The following table summarises calculated outward shift of the neighbours and density of states near the Fermi level for 10 point defects in crystals that contain nitrogen, obtained with LDA in Quantum ESPRESSO.

| crystal | crystal structure | defect | mean outward shift of neighbours (Å) | DOS within 0.4 eV of the Fermi level (states/eV per atom) |
|---|---|---|---|---|
| Al2Ga2PN3 | Pmm2 | N vacancy (site 2 of 3), cell of 31 atoms | −0.046 | 0.1 |
| MgGePb2N4 | I-4 | Pb vacancy (site 1 of 2), cell of 31 atoms | 0.072 | 0.2 |
| Hf2CN | P-3m1 | C vacancy, cell of 35 atoms | 0.086 | 0.3 |
| Ti2CN | R-3m | C-on-N antisite, cell of 28 atoms | −0.002 | 0.3 |
| ZrTiN2 | R-3m | Ti vacancy, cell of 31 atoms | 0.091 | 0.3 |
| TaMoN2 | P-3m1 | Ta vacancy, cell of 35 atoms | 0.021 | 0.3 |
| Ti4CN3 | Pmmm | C-on-N antisite (site 1 of 2), cell of 32 atoms | −0.009 | 0.4 |
| TiN | I4/mmm | N vacancy, −4.5% biaxial strain in the (001) plane, cell of 31 atoms | 0.048 | 0.4 |
| HfTiN2 | P4/mmm | Ti-on-Hf antisite, cell of 32 atoms | −0.030 | 0.4 |
| Ti3WN4 | P-3m1 | N vacancy (next to 6 Ti), cell of 31 atoms | 0.041 | 0.5 |

No clear relation between the outward shift of the neighbours and the density of states near the Fermi level is apparent in this table. At 0.091 Å, the outward shift of the neighbours of the Ti vacancy in ZrTiN2 is largest among these crystals, and at −0.046 Å, that of the N vacancy in Al2Ga2PN3 is smallest.